Table of density, volume per atom and formation energy for crystals of space group Cmmm that contain silicon

For 15 crystals of space group Cmmm that contain silicon, the density, volume per atom and formation energy given here come from r2SCAN calculations run in the unnamed plane-wave code. The mean atomic mass is not a calculated result but follows from the formula.

| crystal | density (g/cm³) | mean atomic mass (u) | volume per atom (Å³) | formation energy (eV/atom) |
|---|---|---|---|---|
| SiGeSn2O8 | 6.294 | 38.84 | 10.25 | -2.0127 |
| TaWSi4 | 9.480 | 79.52 | 13.93 | -0.3407 |
| Zn2CdCo6Si3 | 8.285 | 56.75 | 11.38 | -0.1878 |
| W3MoSi8 | 9.004 | 72.68 | 13.40 | -0.3519 |
| LaNiHgSi | 8.608 | 106.57 | 20.56 | -0.5455 |
| VSi | 5.165 | 39.51 | 12.70 | -0.3305 |
| Co2NiRuSi8 | 5.275 | 41.86 | 13.18 | -0.3757 |
| VWSi4 | 7.370 | 57.85 | 13.03 | -0.3600 |
| V5Si | 6.012 | 47.13 | 13.02 | -0.2835 |
| Ti2SiGe | 5.365 | 49.11 | 15.20 | -0.5067 |
| FeNi3Si8 | 4.949 | 38.05 | 12.77 | -0.3589 |
| ZrSiO4 | 4.929 | 30.55 | 10.29 | -3.0725 |
| Ni3RuSi8 | 5.168 | 41.82 | 13.44 | -0.3660 |
| W2Si3Ge | 10.508 | 87.43 | 13.82 | -0.1801 |
| NbWSi4 | 7.703 | 64.85 | 13.98 | -0.3726 |

The volume per atom ranges from 10.25 Å³ for SiGeSn2O8 to 20.56 Å³ for LaNiHgSi. The mean atomic mass tends to follow the volume per atom: a larger volume per atom usually comes with a higher mean atomic mass. The tendency does not hold for Ti2SiGe and W3MoSi8. With a larger volume per atom (15.20 Å³ against 13.40 Å³), Ti2SiGe still has a lower mean atomic mass (49.11 u against 72.68 u). The volume per atom barely separates W3MoSi8 (13.40 Å³) from Ni3RuSi8 (13.44 Å³). The mean atomic mass does: 72.68 u against 41.82 u. The volume per atom does not change in one direction through VWSi4 13.03 Å³, NbWSi4 13.98 Å³, TaWSi4 13.93 Å³, although only a single element descends its group.